## Calculated volume per atom, elastic constant C12 and density for crystals of two elements

For 9 crystals of two elements, the table reports the volume per atom, elastic constant C12 and density. These are calculated values: UPET was used with PET-OMat-S throughout. Unlike the other columns, the mean atomic mass was not calculated but taken from the formula of each crystal.

```
crystal,structure,volume per atom (Å³),C12 (GPa),density (g/cm³),mean atomic mass (u)
TiO2,P3_121,20.23,55.80,2.2,26.6
CdTe,wurtzite,36.37,26.73,5.5,120.0
CuO,wurtzite,11.53,119.74,5.7,39.8
GeO2,Pa-3,9.03,139.47,6.4,34.9
CdSe,rock salt,23.74,38.97,6.7,95.7
Nb3Cu,Cu3Au type,16.88,182.36,8.4,85.6
CoCu3,P6_3/mmc,11.62,138.02,8.9,62.4
HfPd5,F-43m,16.48,131.02,11.9,118.4
Au2Pb,cubic Laves,22.23,83.10,15.0,200.4
```

- The elastic constant C12 ranges from 26.73 GPa for CdTe to 182.36 GPa for Nb3Cu.
- Looking at the volume per atom and the elastic constant C12 side by side, one tends to fall as the other rises.
- Nb3Cu and CuO go against this tendency. The volume per atom of Nb3Cu (16.88 Å³) is larger than that of CuO (11.53 Å³), yet its elastic constant C12 (182.36 GPa) is higher than the elastic constant C12 of CuO (119.74 GPa).